The table lists the distance to the site's neighbours, substitution energy and change in volume per atom of 11 point defects in crystals that contain yttrium, calculated with SevenNet-0 in SevenNet.

| crystal | crystal structure | defect | mean distance to neighbours (Å) | substitution energy (eV) | change in volume (%) |
|---|---|---|---|---|---|
| YSc2N3 | P-3m1 | Ge-doped, cell of 24 atoms | 2.5663 | 5.575 | 6.2 |
| YScInN3 | I4mm | Si-doped, cell of 30 atoms | 2.5962 | 3.302 | 5.6 |
| YScTa2O8 | P2 | P-doped, cell of 24 atoms | 2.2873 | 6.714 | 4.3 |
| YTaO4 | P2/c | Ca-doped, cell of 24 atoms | 2.5274 | 3.224 | 3.7 |
| YSc4N5 | R-3m | C-doped, cell of 30 atoms | 2.2867 | 3.237 | 0.8 |
| YGaO3 | Pnma | Ge-doped, cell of 40 atoms | 1.9509 | 1.333 | 0.2 |
| YSc2AlN4 | Pmmm | O-doped, cell of 32 atoms | 2.3056 | −3.032 | 0.0 |
| Y2Sc3N5 | Immm | O-doped, cell of 30 atoms | 2.3753 | −3.046 | −0.3 |
| La3Y | P6_3/mmc | Lu-doped, cell of 24 atoms | 3.6734 | 0.041 | −0.3 |
| YC2 | I4/mmm | O-doped, cell of 24 atoms | 1.3415 | −2.655 | −0.3 |
| Y2Al3SiSn | Cm | As-doped, cell of 28 atoms | 2.8491 | −0.946 | −1.6 |

A general tendency is seen: as the change in volume per atom becomes larger, the substitution energy mostly becomes higher too. One departure from this is found for O-doped YSc2AlN4 compared with Lu-doped La3Y. The change in volume per atom is larger for O-doped YSc2AlN4 (0.0 % against −0.3 %), but the substitution energy is lower (−3.032 eV against 0.041 eV).

Another exception is given by O-doped Y2Sc3N5 and As-doped Y2Al3SiSn. Although O-doped Y2Sc3N5 has a larger change in volume per atom than As-doped Y2Al3SiSn, −0.3 % versus −1.6 %, a substitution energy of −3.046 eV is computed for it, which is lower than the −0.946 eV of As-doped Y2Al3SiSn. A mean change in volume per atom of 2.8 % is obtained for the 6 crystals that contain scandium, compared with 0.3 % for the rest. At the ends of the range of the change in volume per atom stand Ge-doped YSc2N3 (6.2 %) and As-doped Y2Al3SiSn (−1.6 %). The defects considered are neutral, and the energies refer to atoms exchanged with the pure elements.